The table below lists minimum direct gaps for 12 crystals of three elements, calculated with AM05 in VASP. All structures had first been relaxed using PBE. The mean atomic mass needs no calculation, since it follows from the formula of each crystal.

\begin{tabular}{lrr}
\hline
crystal & mean atomic mass (u) & minimum direct gap (eV) \\
\hline
SrTiO3 (I4/mcm) & 36.70 & 1.832 \\
ZrTiS4 (Pmmn) & 44.56 & 0.681 \\
WSnO5 (I4mm) & 54.65 & 1.999 \\
AlGa3O6 (R3) & 33.21 & 3.196 \\
Ge2TeS (Cm) & 76.23 & 0.695 \\
LuInO3 (P6\_3/mmc) & 67.56 & 2.144 \\
HfSiTe4 (Cmc2\_1) & 119.50 & 0.538 \\
SiGeO4 (P2\_1/c) & 27.45 & 2.675 \\
Sn4SeS7 (R3m) & 64.85 & 0.951 \\
ZrSiC2 (P3m1) & 35.83 & 0.760 \\
Ti2Sn3O10 (Cmmm) & 40.79 & 1.539 \\
TiSi2O6 (C222) & 22.23 & 4.102 \\
\hline
\end{tabular}

There is a tendency for the minimum direct gap to go down as the mean atomic mass goes up, with some exceptions. LuInO3 and ZrSiC2 go against this tendency. LuInO3 has the higher mean atomic mass (67.56 u against 35.83 u), yet its minimum direct gap is larger (2.144 eV against 0.760 eV). TiSi2O6 has the largest minimum direct gap here, at 4.102 eV, and HfSiTe4 the smallest, at 0.538 eV.